Table of calculated density and mean nearest-neighbour distance for crystals of space group P3m1 that contain carbon

Listed below are the density and mean nearest-neighbour distance of 15 crystals of space group P3m1 that contain carbon, as calculated with r2SCAN using VASP. The column for the mean atomic mass contains no calculated results, since this quantity is determined by the formula.

```
crystal     mean atomic mass (u)  density (g/cm³)  mean nearest-neighbour distance (Å)
Si7C9                         19              3.1                                 1.76
HfTi4NbC6                     45              6.9                                 2.20
Ga2CS                         46              4.7                                 2.07
CdGeCO                        53              5.8                                 2.02
TaBC2                         54              8.6                                 1.86
Ge7C                          65              5.4                                 2.28
ZrNbWC3                       67              9.8                                 2.23
Nb5MoAs3C3                    68              8.0                                 2.33
Zr5TaC4                       69              7.4                                 2.25
TaWMo2C4                      76             11.8                                 2.20
Zr3Hf3C4                      86              9.2                                 2.25
TiSnPbC                       96              7.6                                 2.41
HfWCN                         97             14.4                                 2.21
HfTa5Ge3C3                   111             10.7                                 2.24
GePb3C2                      120              8.6                                 2.42
```

The mean nearest-neighbour distance is largest for GePb3C2 (2.42 Å) and smallest for Si7C9 (1.76 Å). In general, a larger mean nearest-neighbour distance is accompanied by a higher mean atomic mass. One deviation from the trend is found when Ge7C is compared with HfWCN: with a larger mean nearest-neighbour distance (2.28 Å against 2.21 Å), Ge7C nevertheless has a mean atomic mass that is lower (65 u against 97 u). Another deviation is observed for Nb5MoAs3C3 and HfTa5Ge3C3. The larger mean nearest-neighbour distance is obtained for Nb5MoAs3C3 (2.33 Å, against 2.24 Å for HfTa5Ge3C3), but the mean atomic mass of Nb5MoAs3C3, 68 u, is lower than the value of 111 u obtained for HfTa5Ge3C3. The mean nearest-neighbour distance of HfTi4NbC6 is 2.20 Å, close to the 2.21 Å of HfWCN, whereas the mean atomic mass is 45 u for HfTi4NbC6 and 97 u for HfWCN.